Calculated surface energy and mean nearest-neighbour distance of films that contain titanium

This table holds calculated surface energy and mean nearest-neighbour distance for 11 films that contain titanium. The method is MACE-MPA-0+D3(BJ), the program MACE 0.3.16.

| crystal | crystal structure | film | surface energy (J/m²) | mean nearest-neighbour distance (Å) |
|---|---|---|---|---|
| Ti2Pt2SiGe(11-20) | R3m | 4.2 Å | 2.2 | 2.487 |
| TiNiSn(110) | half-Heusler | 8.3 Å | 2.1 | 2.488 |
| CaTiO3(001) | Pnma | 8.0 Å | 1.4 | 1.975 |
| SrTiO3(100) | I4/mcm | 8.3 Å | 1.4 | 2.012 |
| CdTiO3(10-11) | R-3 | 17.4 Å | 1.3 | 1.936 |
| ZrTiO4(100) | C2/m | 15.4 Å | 1.3 | 1.982 |
| SrCaTi2O6(100) | I-42m | 10.8 Å | 1.3 | 1.989 |
| KLaTiO4(100) | P4/nmm | 5.7 Å | 1.2 | 2.099 |
| HfTiO4(100) | C2/m | 10.3 Å | 1.2 | 1.949 |
| TiGeO4(010) | Cmmm | 6.4 Å | 0.9 | 1.854 |
| TiVO4(010) | Pmn2_1 | 7.4 Å | 0.9 | 1.845 |

A higher surface energy tends to go with a larger mean nearest-neighbour distance. One exception is CaTiO3(001). Its surface energy is higher than that of KLaTiO4(100), 1.4 J/m² against 1.2 J/m², but its mean nearest-neighbour distance is smaller, 1.975 Å against 2.099 Å. TiNiSn(110) has the largest mean nearest-neighbour distance, 2.488 Å, and TiVO4(010) the smallest, 1.845 Å.